Listed below are the band gap and effective electron mass of 14 crystals that contain calcium, each computed at the r2SCAN level with the unnamed plane-wave code.

```
crystal	band gap (eV)	electron mass (mₑ)
BaCaTi2O6 (I-42m)	2.381	1.221
CaLa2Se4 (I-42d)	2.224	0.643
BaSrCa2Ti4O12 (I4/mmm)	2.264	0.606
CaHfAl2O6 (P4/mmm)	2.647	0.597
BaCa3Ti4O12 (Im-3m)	2.276	0.596
SrCaTi2O6 (P4/mmm)	2.291	0.591
BaCaZr2O6 (Cmmm)	3.712	0.539
CaZrO3 (cubic perovskite)	3.897	0.529
SrCaZr2O6 (Fm-3m)	3.898	0.524
CaBe3O4 (I-42m)	5.738	0.504
CaCu2Te2 (P-3m1)	1.298	0.424
CsCaBr3 (cubic perovskite)	5.201	0.348
Ca2In2O5 (Pmm2)	1.759	0.314
BaCa3Sb2O (I4mm)	1.131	0.224
```

In this set of crystals, the band gap varied without any apparent dependence on the effective electron mass.